**Calculated formation energy and Debye temperature for crystals that contain titanium**

For 8 crystals that contain titanium, the table gives the formation energy and Debye temperature as calculated with PBEsol in the unnamed plane-wave code.

```json
[
  {"crystal": "TiGa2Ag (P4/mmm)", "formation energy (eV/atom)": -0.33, "elastic Debye temperature (K)": 355.81},
  {"crystal": "TiNb2Mo3 (P4/mmm)", "formation energy (eV/atom)": -0.10, "elastic Debye temperature (K)": 319.59},
  {"crystal": "Ca2Ti2O5 (P4/mmm)", "formation energy (eV/atom)": -2.98, "elastic Debye temperature (K)": 619.01},
  {"crystal": "Ti3Ru2Mo (P4/mmm)", "formation energy (eV/atom)": -0.53, "elastic Debye temperature (K)": 443.59},
  {"crystal": "TiAg3 (P6_3/mmc)", "formation energy (eV/atom)": 0.10, "elastic Debye temperature (K)": 262.64},
  {"crystal": "Ti2MoCN2 (P3m1)", "formation energy (eV/atom)": -1.20, "elastic Debye temperature (K)": 819.32},
  {"crystal": "Zr3TiCo4Sb4 (P-43m)", "formation energy (eV/atom)": -0.78, "elastic Debye temperature (K)": 408.06},
  {"crystal": "Ti2Al2Cu2PdPt (P-4m2)", "formation energy (eV/atom)": -0.64, "elastic Debye temperature (K)": 321.99}
]
```

TiAg3 has the highest formation energy in the table, 0.10 eV/atom, and Ca2Ti2O5 has the lowest formation energy, -2.98 eV/atom. Where the formation energy is higher, the Debye temperature tends to be lower. Compare TiGa2Ag and Ti2Al2Cu2PdPt. The formation energy of TiGa2Ag is higher, -0.33 eV/atom against -0.64 eV/atom, but its Debye temperature is higher: 355.81 K against 321.99 K.